Overview of band gaps in crystals that contain iodine

We ran WC calculations in GPAW for 9 crystals that contain iodine, and the table shows the resulting band gaps. We started from structures that had been relaxed with PBE+D3(BJ). The mean atomic mass is not a calculated result. It follows directly from the formula.

```
crystal,band gap (eV),mean atomic mass (u)
HfTiI8 (P2),1.0,124.16
HfAsI (P3m1),1.1,126.77
WMoP2I2 (P-6m2),0.0,99.26
Hg2AsI (R3m),0.0,150.75
Sc2Bi2As3I3 (C2/m),0.0,111.33
SbAsS2I2 (P2_1/m),0.9,85.77
SbSI (Pnma),1.5,93.57
AsSI (Pnma),1.2,77.96
LaYC2I2 (Cm),0.0,84.27
```

If you split the table, the 3 crystals that contain sulfur come to a mean band gap of 1.2 eV, compared with 0.4 eV for the rest. In this table, band gap and mean atomic mass do not appear to be related in any clear way.

Keep in mind that WC tends to give band gaps below the measured values.